Computed maximum zone-centre phonon frequency without LO shift, formation energy and mean nearest-neighbour distance of crystals of three elements

For 10 crystals of three elements, the maximum zone-centre phonon frequency without LO shift, formation energy and mean nearest-neighbour distance given below were calculated with PET-MAD-S 1.6 using UPET 0.3.1. The mean atomic mass is not a calculated result but follows directly from the chemical formula.

\begin{tabular}{lrrrr}
\hline
crystal & max. phonon at Γ, no LO shift (cm⁻¹) & mean atomic mass (u) & formation energy (eV/atom) & mean nearest-neighbour distance (Å) \\
\hline
GaW4Te8 (F-43m) & 254.58 & 140.45 & -0.09 & 2.63 \\
KTlI2 (P-3m1) & 117.85 & 124.32 & -1.35 & 3.53 \\
Ga3Sb2As (I-4m2) & 243.94 & 87.94 & -0.28 & 2.57 \\
SrZrAs2 (R-3m) & 209.35 & 82.17 & -1.39 & 2.86 \\
Cd6TeS5 (C2) & 287.10 & 80.20 & -0.77 & 2.57 \\
Cs2ClF (R-3m) & 180.42 & 80.07 & -2.55 & 3.16 \\
Cs3RbF4 (Cmmm) & 240.12 & 70.02 & -2.88 & 2.93 \\
V3WP4 (P-3m1) & 454.65 & 57.57 & -0.77 & 2.39 \\
NaInCl4 (R-3m) & 322.45 & 46.60 & -1.45 & 2.64 \\
YSc4N5 (Immm) & 642.58 & 33.88 & -2.14 & 2.24 \\
\hline
\end{tabular}

On the whole, the maximum zone-centre phonon frequency without LO shift falls as the mean nearest-neighbour distance rises, though the trend admits exceptions. Take NaInCl4 and Ga3Sb2As. The mean nearest-neighbour distance of NaInCl4 is larger, 2.64 Å against 2.57 Å, but its maximum zone-centre phonon frequency without LO shift, 322.45 cm⁻¹, is higher than that of Ga3Sb2As, 243.94 cm⁻¹. Of all entries, the highest maximum zone-centre phonon frequency without LO shift belongs to YSc4N5 (642.58 cm⁻¹) and the lowest maximum zone-centre phonon frequency without LO shift to KTlI2 (117.85 cm⁻¹).